Outward shift of the neighbours, maximum gap near the Fermi level and maximum shift of a host atom across point defects in crystals that contain tin

VASP calculations with PBE+D3(BJ) give the outward shift of the neighbours, maximum gap near the Fermi level and maximum shift of a host atom of the 14 point defects in crystals that contain tin listed here.

```
crystal     crystal structure                                                                        defect  mean outward shift of neighbours (Å)  max. gap near the Fermi level (eV)  max. shift of a host atom (Å)
TiSnS4                   P3m1                                            S-on-Sn antisite, cell of 24 atoms                                 -0.10                               0.436                            0.1
SnS2                   P6_3mc                                     S vacancy (site 2 of 2), cell of 23 atoms                                  0.00                               0.541                            0.7
TiSn3Se3S5               P3m1                                     S vacancy (site 1 of 5), cell of 35 atoms                                  0.04                               0.241                            0.7
HfSnSeS3                 P3m1                                            S-on-Sn antisite, cell of 24 atoms                                 -0.07                               0.342                            0.2
PtSnS4                   P2/m  S-on-Pt antisite, −2.25% biaxial strain in the (001) plane, cell of 24 atoms                                  0.19                               0.779                            0.6
MgSn2O3                P2_1/m                             Mg-on-Sn antisite (site 1 of 2), cell of 24 atoms                                 -0.01                               1.488                            0.1
Sn3SeS5                  P3m1                                     S vacancy (site 5 of 5), cell of 35 atoms                                  0.01                               0.518                            0.7
ZrSnS4                   P3m1                                                  Sn vacancy, cell of 23 atoms                                 -0.26                               0.590                            1.3
Sn2Se3S                  P3m1                            Se-on-Sn antisite (next to 6 Se), cell of 24 atoms                                 -0.03                               0.598                            0.0
SnPbO2                 P4/nmm                                           Sn-on-Pb antisite, cell of 32 atoms                                 -0.06                               0.524                            0.1
TiSnSe2S2                P3m1                                                  Ti vacancy, cell of 23 atoms                                  0.20                               0.579                            1.1
Sn3Se4S2                 P3m1                                     S vacancy (site 1 of 2), cell of 35 atoms                                  0.04                               0.398                            0.7
ZrSn3Se5S3                 Pm                           S vacancy (next to 1 Sn and 2 Zr), cell of 23 atoms                                 -0.16                               0.237                            1.4
Sn4SeS7                    Cm                                    Sn vacancy (site 3 of 4), cell of 23 atoms                                  0.00                               0.786                            1.1
```

Maximum shift of a host atom and maximum gap near the Fermi level show no clear relation in this table. Extremes of maximum gap near the Fermi level: the Mg-on-Sn antisite in MgSn2O3 at 1.488 eV and the S vacancy in ZrSn3Se5S3 at 0.237 eV.